**Crystals of three elements: mean nearest-neighbour distance, effective hole mass and formation energy**

We report the mean nearest-neighbour distance, effective hole mass and formation energy of 10 crystals of three elements. The values were obtained from PBE calculations in VASP. The mean atomic mass follows from the formula alone and does not come from the calculations.

| crystal | structure | mean nearest-neighbour distance (Å) | hole mass (mₑ) | mean atomic mass (u) | formation energy (eV/atom) |
|---|---|---|---|---|---|
| YH3O3 | P6_3/m | 1.180 | 1.06 | 20.0 | −1.95 |
| Zr3Ge3N8 | C2 | 1.904 | 1.01 | 43.1 | −0.65 |
| CaZn3O4 | P-43m | 2.045 | 0.91 | 37.5 | −1.75 |
| Ag2HBr | P4/nmm | 2.047 | 0.57 | 74.2 | 0.00 |
| SnPbO3 | I4/m | 2.062 | 3.60 | 74.8 | −1.36 |
| ZrHfO4 | Cmmm | 2.100 | 2.04 | 55.6 | −3.48 |
| Zr3HfO8 | Immm | 2.104 | 2.03 | 48.3 | −3.45 |
| TiPbS3 | Amm2 | 2.377 | 0.73 | 70.2 | −0.84 |
| AlGa5P6 | Pm | 2.382 | 0.22 | 46.8 | −0.46 |
| Al3As2P | I-4m2 | 2.439 | 0.27 | 43.6 | −0.53 |

Crystals with a higher formation energy tend to have a smaller effective hole mass. A departure from this pattern appears for SnPbO3 and YH3O3. The formation energy is higher for SnPbO3 (−1.36 eV/atom) than for YH3O3 (−1.95 eV/atom), yet the effective hole mass is larger for SnPbO3 (3.60 mₑ) than for YH3O3 (1.06 mₑ).